Listed below are the volume per atom, density and effective electron mass of 8 crystals of three elements, as calculated with PBE+SOC in SIESTA. It should be kept in mind that the mean atomic mass follows from the formula and is not a calculated result.

| crystal | structure | volume per atom (Å³) | mean atomic mass (u) | density (g/cm³) | electron mass (mₑ) |
|---|---|---|---|---|---|
| RbLiH2 | P4/mmm | 20.3 | 23.6 | 1.934 | 0.6 |
| RbNaH2 | P4/mmm | 22.0 | 27.6 | 2.081 | 0.5 |
| RbKH2 | P4/mmm | 25.7 | 31.6 | 2.045 | 0.5 |
| NaBrF2 | R-3m | 19.5 | 35.2 | 2.997 | 1.1 |
| LiAgS | P4/nmm | 16.3 | 49.0 | 4.989 | 0.2 |
| RbCdF3 | cubic perovskite | 18.2 | 51.0 | 4.661 | 0.4 |
| CsRbH2 | P4/mmm | 30.9 | 55.1 | 2.964 | 0.4 |
| CsPbBr3 | cubic perovskite | 43.3 | 116.0 | 4.443 | 0.1 |

The density is highest for LiAgS (4.989 g/cm³) and lowest for RbLiH2 (1.934 g/cm³). In most cases, the mean atomic mass is higher where the density is higher. Counter to the trend, LiAgS shows a mean atomic mass of 49.0 u, which is lower than the 55.1 u found for CsRbH2, even though LiAgS has the higher density (4.989 g/cm³ against 2.964 g/cm³). Despite heavier atoms, CsRbH2 is the less dense of the two. The reason is the volume per atom, which is 30.9 Å³ for CsRbH2 and only 16.3 Å³ for LiAgS. Averaged over the 4 crystals that contain hydrogen, the density is 2.256 g/cm³. For the other crystals, the average is 4.272 g/cm³. Along the series RbLiH2 1.934 g/cm³, RbNaH2 2.081 g/cm³, RbKH2 2.045 g/cm³, in which one element is replaced by the next member of its group, the density does not change monotonically.